Each row is one of 10 films that contain nitrogen, with its calculated density of states near the Fermi level and surface energy. The method was LDA, and the program was SIESTA.

```
crystal         crystal structure    film  DOS within 0.2 eV of the Fermi level (states/eV per atom)  surface energy (J/m²)
AlInSbN(11-20)                R3m   5.8 Å                                                       0.16                  0.648
TaN(10-10)              NiAs type   7.6 Å                                                       0.45                  2.822
VMoN2(10-10)                P-3m1   4.9 Å                                                       0.54                  2.715
TaMoN2(10-10)               P-3m1   7.4 Å                                                       0.39                  2.684
HfTiN2(11-20)               P-6m2   4.5 Å                                                       0.65                  3.326
ZnSnN2(11-20)               P-6m2   5.4 Å                                                       0.30                  1.300
Ti2N(001)                I4_1/amd   4.4 Å                                                       0.56                  2.239
Ti2NbN3(001)               I4/mmm  12.8 Å                                                       0.52                  1.962
MoN(11-20)               P6_3/mmc   7.1 Å                                                       0.59                  3.070
Hf2CN(10-10)                P-3m1  10.9 Å                                                       0.48                  3.105
```

- No crystal in the table exceeds HfTiN2(11-20) in surface energy, at 3.326 J/m². None falls below AlInSbN(11-20), at 0.648 J/m².
- Sort the rows by surface energy, and the density of states near the Fermi level mostly rises along with it.
- Compare TaN(10-10) with Ti2N(001). The surface energy is 2.822 J/m² for TaN(10-10) and 2.239 J/m² for Ti2N(001). The density of states near the Fermi level is 0.45 states/eV per atom and 0.56 states/eV per atom. So TaN(10-10) has the higher surface energy and yet the lower density of states near the Fermi level.